For 15 crystals that contain tungsten we calculated the density, mean nearest-neighbour distance and formation energy with MACE-MPA-0, using MACE 0.3.16, and the results are collected in the table below. Unlike the other columns, the mean atomic mass comes straight from the chemical formula and was not calculated.

| crystal | structure | density (g/cm³) | mean nearest-neighbour distance (Å) | formation energy (eV/atom) | mean atomic mass (u) |
|---|---|---|---|---|---|
| TaCuIr3W | R3m | 18.390 | 2.584 | 0.009 | 167.5 |
| MnW3 | R-3m | 16.543 | 2.699 | 0.082 | 151.6 |
| W3Mo2 | C2/m | 15.537 | 2.740 | -0.002 | 148.7 |
| MnW2Si | Heusler | 13.646 | 2.612 | 0.091 | 112.7 |
| Co2W2BAs | Pmn2_1 | 13.520 | 2.240 | -0.216 | 95.2 |
| Rh6WMo | P-6m2 | 12.991 | 2.710 | -0.254 | 112.2 |
| TaW2B6 | P6/mmm | 12.647 | 1.976 | -0.274 | 68.2 |
| WMo2N3 | P-3m1 | 11.616 | 2.174 | -0.337 | 69.6 |
| Cu5W | P6_322 | 10.976 | 2.586 | 0.323 | 83.6 |
| CrWMoN3 | P3m1 | 10.829 | 2.121 | -0.360 | 62.3 |
| W3Si5Ge | C2 | 10.330 | 2.553 | -0.212 | 85.0 |
| WP2 | P6_3/mmc | 8.366 | 2.271 | -0.373 | 81.9 |
| TiWC2 | P-4m2 | 8.358 | 2.001 | -0.082 | 63.9 |
| AlWAs2 | P3m1 | 8.301 | 2.602 | 0.315 | 90.2 |
| WMo2Si6 | C222 | 7.473 | 2.544 | -0.415 | 60.5 |

The mean nearest-neighbour distance and the mean atomic mass broadly rise together: a larger mean nearest-neighbour distance usually comes with a higher mean atomic mass. A counterexample is Rh6WMo, whose mean nearest-neighbour distance (2.710 Å) is larger than that of TaCuIr3W (2.584 Å) but whose mean atomic mass (112.2 u) is lower than the value for TaCuIr3W (167.5 u). Of all the crystals listed, W3Mo2 has the largest mean nearest-neighbour distance (2.740 Å) and TaW2B6 the smallest (1.976 Å).

Some of these crystals exist only on paper, and calculations like these do not show which of them can be made.